# Maximum atomic spin moment and density of states near the Fermi level of crystals of two elements

For 13 crystals of two elements, we calculate the maximum atomic spin moment and density of states near the Fermi level with PBEsol, running the calculations in GPAW 26.7.0, and collect the results in the table below.

```
crystal    structure  max. spin moment of an atom (μB)  DOS within 0.2 eV of the Fermi level (states/eV per atom)
Ni5Pt          P-3m1                              0.72                                                       1.61
Cr3Se4          C2/m                              2.93                                                       0.41
Al2Co5          R-3m                              1.65                                                       1.26
CoCu3           C2/c                              1.45                                                       0.75
VO2         fluorite                              1.09                                                       0.66
Co6Ir            R-3                              1.55                                                       1.47
CoRu              Cm                              0.66                                                       1.28
MoO2        P4_2/mnm                              1.61                                                       0.53
ScFe2    cubic Laves                              1.56                                                       0.73
CoAg            P2/m                              1.75                                                       1.07
CrSb2           Pnnm                              1.89                                                       0.55
Al2Ru5          R-3m                              1.06                                                       0.92
MnO2            Pnnm                              2.41                                                       0.22
```

No crystal here has a maximum atomic spin moment above that of Cr3Se4, 2.93 μB, and none falls below that of CoRu, 0.66 μB. Crystals with a higher density of states near the Fermi level mostly have a smaller maximum atomic spin moment. Compare Al2Co5 with VO2. The density of states near the Fermi level is higher for Al2Co5, 1.26 states/eV per atom against 0.66 states/eV per atom, and still the maximum atomic spin moment of Al2Co5 is larger: 1.65 μB against 1.09 μB. Co6Ir and Al2Ru5 break the pattern too. Co6Ir has the higher density of states near the Fermi level, 1.47 states/eV per atom against 0.92 states/eV per atom, yet its maximum atomic spin moment of 1.55 μB is larger than the 1.06 μB of Al2Ru5. Similar densities of states near the Fermi level do not guarantee similar maximum atomic spin moments. Al2Co5 has 1.26 states/eV per atom and 1.65 μB, while CoRu has 1.28 states/eV per atom and 0.66 μB.